Computed band gap, density and volume per atom of selected crystals that contain zinc

Using PBE as implemented in Quantum ESPRESSO, the band gap, density and volume per atom of 15 crystals that contain zinc were calculated. The results are shown below.

| crystal | structure | band gap (eV) | density (g/cm³) | volume per atom (Å³) |
|---|---|---|---|---|
| ZnHg2Se2S | Cm | 0.0 | 6.8 | 26.86 |
| ZnCuH3 | cubic perovskite | 0.0 | 5.0 | 8.71 |
| ZnCdO2 | R-3m | 0.0 | 7.4 | 11.83 |
| CaZnCd | Ima2 | 0.0 | 5.0 | 24.05 |
| ZnHg2Te3 | Imm2 | 0.0 | 6.9 | 34.31 |
| SrHfZn2 | P4/mmm | 0.0 | 7.3 | 22.48 |
| Zn2PbBiP | P4mm | 0.0 | 7.3 | 26.38 |
| Ba2ZnBi2 | Ibam | 0.1 | 6.5 | 38.55 |
| Ba2ZnBiAs | Ima2 | 0.4 | 5.9 | 34.85 |
| ZnCr2O4 | spinel | 1.1 | 5.2 | 10.64 |
| MgZn3Se4 | P3m1 | 1.3 | 4.6 | 24.33 |
| Zn2CdS3 | Cmc2_1 | 1.7 | 4.3 | 21.92 |
| K2ZrZnO4 | F-43m | 1.8 | 2.8 | 22.42 |
| NaZnHCl2 | Pmmm | 2.3 | 3.0 | 17.78 |
| MgZnF4 | P-42_1m | 4.7 | 3.9 | 11.77 |

Where the band gap is larger, the density is mostly lower. Ba2ZnBi2 goes against this trend. Its band gap is larger than that of ZnCuH3, 0.1 eV against 0.0 eV. Yet its density is higher, 6.5 g/cm³ against 5.0 g/cm³. ZnCdO2 shows the highest density in the table (7.4 g/cm³), while the lowest belongs to K2ZrZnO4 (2.8 g/cm³).